The 10 crystals of three elements in the table come with their density and mean nearest-neighbour distance. These are PBEsol results from VASP. The column for mean atomic mass comes from the formula alone.

```
crystal                    density (g/cm³)  mean nearest-neighbour distance (Å)  mean atomic mass (u)
NaCuO (I4/mmm)                       3.794                                2.003                    34
Sb4S5O5 (P-1)                        3.934                                2.154                    52
YAl8Cu4 (I4/mmm)                     4.784                                2.617                    43
CaPdH3 (cubic perovskite)            4.992                                1.991                    30
ScGa3O6 (P-3m1)                      5.462                                1.959                    35
SrCu2Sb2 (P4/nmm)                    6.974                                2.756                    92
HfTiO4 (P-4m2)                       7.846                                1.977                    48
MnNiSn (P6_3/mmc)                    8.947                                2.552                    77
NiPdSn2 (Pmc2_1)                     9.445                                2.574                   101
Mn3Ni8Pt (C2/m)                     10.202                                2.482                    69
```

Crystals with a higher density mostly have a higher mean atomic mass as well. The tendency does not hold for ScGa3O6 compared with Sb4S5O5. ScGa3O6 has the higher density, 5.462 g/cm³ against 3.934 g/cm³. Its mean atomic mass of 35 u is still lower than the 52 u of Sb4S5O5.

The atoms of Sb4S5O5 are heavier than those of ScGa3O6. Even so, Sb4S5O5 is less dense. Each atom of Sb4S5O5 takes up 21.93 Å³, while each atom of ScGa3O6 takes up 10.64 Å³. The larger volume per atom fully accounts for the lower density. Likewise, Mn3Ni8Pt and SrCu2Sb2 do not follow the tendency. The density is higher for Mn3Ni8Pt (10.202 g/cm³) than for SrCu2Sb2 (6.974 g/cm³). The mean atomic mass of Mn3Ni8Pt is nonetheless lower (69 u vs. 92 u). Mn3Ni8Pt has the lighter atoms of the two. It is still the denser one. The atoms of SrCu2Sb2 each occupy 21.82 Å³, compared with 11.25 Å³ for Mn3Ni8Pt. The extra room per atom is the whole reason SrCu2Sb2 is less dense.